The shear moduli of crystals that contain niobium

Using GPAW with PBEsol, the shear moduli were calculated for 13 crystals that contain niobium, and the table below gives the values. Derived from the formula alone, the mean atomic mass is not a calculated result.

| crystal | mean atomic mass (u) | shear modulus (GPa) |
|---|---|---|
| NbRhPb (half-Heusler) | 134 | 55 |
| NbMo3 (Cmmm) | 95 | 110 |
| NbMo2 (P-3m1) | 95 | 105 |
| NbFeSb (half-Heusler) | 90 | 89 |
| Li3NbTe4 (P-43m) | 78 | 3 |
| Nb3Si (Pm-3n) | 77 | 90 |
| TaNbC2 (P-6) | 74 | 88 |
| Nb2AsP (Imm2) | 73 | 108 |
| Nb4Co4Si3Ge (P-43m) | 64 | 113 |
| NbSi2 (P6_222) | 50 | 148 |
| Na2TaNbO6 (P4/mmm) | 42 | 112 |
| NbCuO3 (C2/m) | 41 | 19 |
| NbSiC2 (P3m1) | 36 | 87 |

Here, mean atomic mass and shear modulus vary without any clear connection between them. Of all the entries, NbSi2 reaches the highest shear modulus and Li3NbTe4 the lowest shear modulus, at 148 GPa and 3 GPa respectively.